**The minimum direct gap, surface energy and mean nearest-neighbour distance of films that contain potassium**

The following table lists 8 films that contain potassium together with their minimum direct gap, surface energy and mean nearest-neighbour distance, values that were obtained from PBEsol calculations carried out in the unnamed plane-wave code.

| crystal | crystal structure | film | minimum direct gap (eV) | surface energy (J/m²) | mean nearest-neighbour distance (Å) |
|---|---|---|---|---|---|
| KSrCO3F(11-20) | P-6m2 | 5.2 Å | 3.657 | 0.451 | 1.822 |
| KNa2AsO4(100) | I-42m | 5.7 Å | 3.369 | 0.461 | 1.941 |
| KSbO3(10-11) | R-3 | 18.2 Å | 2.511 | 0.658 | 2.103 |
| K4ZnP2(11-20) | R-3m | 11.2 Å | 0.657 | 0.315 | 2.747 |
| KBiS2(11-20) | R-3m | 10.2 Å | 1.197 | 0.499 | 2.803 |
| KNaSe(110) | half-Heusler | 10.3 Å | 2.005 | 0.225 | 2.972 |
| K4PdPt(11-20) | R-3m | 8.0 Å | 0.765 | 0.253 | 3.182 |
| K5Ba2Sb3(100) | I4/mmm | 5.8 Å | 0.704 | 0.254 | 3.431 |

The largest minimum direct gap in the table is found for KSrCO3F(11-20), namely 3.657 eV, and the smallest for K4ZnP2(11-20), namely 0.657 eV. In most cases, a crystal whose minimum direct gap is larger than that of another has the smaller mean nearest-neighbour distance of the two, though some pairs depart from this pattern. The comparison between KNaSe(110) and K4ZnP2(11-20) does not fit this picture. The minimum direct gap of KNaSe(110) is 2.005 eV, larger than the 0.657 eV of K4ZnP2(11-20), but the mean nearest-neighbour distance of KNaSe(110) is larger, at 2.972 Å compared with 2.747 Å. The 3 crystals that contain oxygen have a mean minimum direct gap of 3.179 eV, while the remaining ones have a mean of 1.066 eV.